## Summary of change in volume per atom and distance to the site's neighbours for point defects in crystals that contain carbon

All values in the table are calculated. They cover the change in volume per atom and distance to the site's neighbours of 14 point defects in crystals that contain carbon and come from r2SCAN+D3(BJ)-ATM runs in the unnamed code.

| crystal | crystal structure | defect | change in volume (%) | mean distance to neighbours (Å) |
|---|---|---|---|---|
| CsCuC2 | P4_2/mmc | N-doped, cell of 32 atoms | -1.1 | 1.192 |
| CuBC4N4 | P-43m | P-doped, cell of 40 atoms | 2.6 | 1.535 |
| SrB2C2 | I4/mcm | Ga-doped, cell of 40 atoms | 3.1 | 1.840 |
| V2AlC | P6_3/mmc | N-doped, cell of 32 atoms | -0.3 | 1.994 |
| SiC | R3m | 3.12% Cu | 0.4 | 1.997 |
| TaSiC2 | P3m1 | Ga-doped, cell of 32 atoms | 1.1 | 2.044 |
| WSiC2 | P3m1 | 8.33% Sc | 1.0 | 2.148 |
| Ti2CN | C2/m | 25% O | 0.4 | 2.186 |
| ZrTa3C4 | Pm-3m | B-doped, cell of 32 atoms | 0.5 | 2.262 |
| Zr3CN | R3c | O-doped, cell of 30 atoms | -0.6 | 2.313 |
| NbSiC2 | P6_3mc | As-doped, cell of 32 atoms | 3.0 | 2.427 |
| Ti3Ta3Al2C4 | P3m1 | 8.33% Ag | 0.6 | 2.494 |
| Nb4P3C | P3m1 | 5.56% S | 0.3 | 2.636 |
| Zr5Ga2C3 | R-3m | Zn-doped, cell of 30 atoms | 0.1 | 3.168 |

The values give no clear sign that distance to the site's neighbours and change in volume per atom are connected in this set. Averaged over the 3 crystals that contain zirconium, the distance to the site's neighbours is 2.581 Å. For the others it is 2.045 Å. Zn-doped Zr5Ga2C3 has the largest distance to the site's neighbours in the table (3.168 Å), and N-doped CsCuC2 the smallest distance to the site's neighbours (1.192 Å).